### Crystals that contain indium, calculated density and volume per atom

We calculated density and volume per atom for 14 crystals that contain indium with PBEsol, using VASP 6.6.1. The table gives the results. The mean atomic mass column follows directly from each formula and was not calculated.

\begin{tabular}{lrrrr}
\hline
crystal & structure & density (g/cm³) & mean atomic mass (u) & volume per atom (Å³) \\
\hline
MgInB2C2 & Pmm2 & 4.40 & 30.8 & 11.6 \\
Al2InBSb2AsP & Pm & 4.67 & 66.1 & 23.5 \\
Cs3RbLi2In2I12 & R3m & 4.67 & 112.5 & 40.0 \\
GaInAsP & Ima2 & 5.02 & 72.6 & 24.0 \\
In4BSb2P3 & Cm & 5.36 & 80.7 & 25.0 \\
ScGa2InN4 & Cmmm & 6.81 & 44.4 & 10.8 \\
In2CdGeO6 & R3 & 7.04 & 51.1 & 12.1 \\
GaInBi2 & R3m & 7.19 & 150.6 & 34.8 \\
InTlAu2S4 & P222\_1 & 7.24 & 105.2 & 24.1 \\
BaInAuAs2 & P3m1 & 7.33 & 119.8 & 27.1 \\
In3Ag3Te5Se & Cm & 7.56 & 115.4 & 25.4 \\
In5Ni3Sn3Sb & Amm2 & 7.77 & 102.3 & 21.9 \\
In5Ag & P4/mmm & 7.99 & 113.7 & 23.6 \\
In3Ag & Cmmm & 8.27 & 113.1 & 22.7 \\
\hline
\end{tabular}

The volume per atom is largest for Cs3RbLi2In2I12, at 40.0 Å³, and smallest for ScGa2InN4, at 10.8 Å³. Crystals with a larger volume per atom mostly have a higher mean atomic mass. An exception: the volume per atom of In4BSb2P3 is larger than that of In3Ag (25.0 Å³ against 22.7 Å³), whereas its mean atomic mass is lower (80.7 u against 113.1 u).